The band gaps of crystals that contain molybdenum

The table below lists the band gaps of 9 crystals that contain molybdenum, calculated with G0W0@PBEsol in VASP. Before these calculations, all structures were relaxed with PBEsol. The mean atomic mass in the table is not a calculated result but follows directly from the chemical formula.

```
crystal            mean atomic mass (u)  band gap (eV)
NaLiTiMoO6 (R3)                   26.97           3.82
Ba2ZnMoO6 (Fm-3m)                 53.20           3.66
Ba2CaMoO6 (Fm-3m)                 50.67           3.65
Na2TiMoO6 (R3)                    28.58           3.31
MoN2 (P6_3/mmc)                   41.32           1.55
MgMoN2 (P6_3/mmc)                 37.07           1.31
TaMo (CsCl type)                 138.45           0.00
WMo (CsCl type)                  139.90           0.00
FeMo (CsCl type)                  75.90           0.00
```

The band gap and the mean atomic mass tend to move in opposite directions: where the band gap is larger, the mean atomic mass is mostly lower. The trend does not hold for Ba2ZnMoO6 and MgMoN2. Although the band gap of Ba2ZnMoO6 is larger, at 3.66 eV compared with 1.31 eV, its mean atomic mass is higher: 53.20 u against 37.07 u. Splitting the table by whether the crystals contain oxygen gives a mean band gap of 3.61 eV for those 4 and 0.57 eV for the rest.